## Results for films that contain tantalum: density of states near the Fermi level and work function

Each of the 12 films that contain tantalum in the table was calculated with r2SCAN+rVV10 in VASP, and the table gives the resulting density of states near the Fermi level and work function. The geometries of the crystals come from an earlier relaxation with PBEsol.

| crystal | crystal structure | film | DOS within 0.2 eV of the Fermi level (states/eV per atom) | work function (eV) |
|---|---|---|---|---|
| TaNb2C3(10-10) | P-3m1 | 8.2 Å | 0.33 | 4.2 |
| Ta3Mo2(010) | Fmmm | 4.6 Å | 1.22 | 4.7 |
| TaWMo2Si8(010) | Cmm2 | 11.8 Å | 0.34 | 4.6 |
| Ta2MoSi6(001) | C222 | 13.1 Å | 0.55 | 4.0 |
| TaSnS2(11-20) | P6_3/mmc | 4.9 Å | 0.36 | 4.5 |
| TaSi2(0001) | P6_422 | 8.7 Å | 0.67 | 4.2 |
| TaVN2(100) | Imm2 | 7.1 Å | 0.59 | 4.5 |
| TaC(110) | rock salt | 9.4 Å | 0.34 | 4.0 |
| TaGe2(0001) | P6_222 | 6.7 Å | 0.89 | 4.4 |
| Ta3Pt2Si3Ge(001) | – | 13 Å, Pt at the surface | 0.51 | 5.0 |
| TiTaRu2(110) | – | 9 Å, Ta at the surface | 0.52 | 4.9 |
| Ta4GaSe8(001) | F-43m | 15.5 Å | 0.35 | 4.7 |

The highest density of states near the Fermi level in the table belongs to Ta3Mo2(010) (1.22 states/eV per atom), the lowest to TaNb2C3(10-10) (0.33 states/eV per atom). Within this set, there is no evident tendency linking work function with density of states near the Fermi level.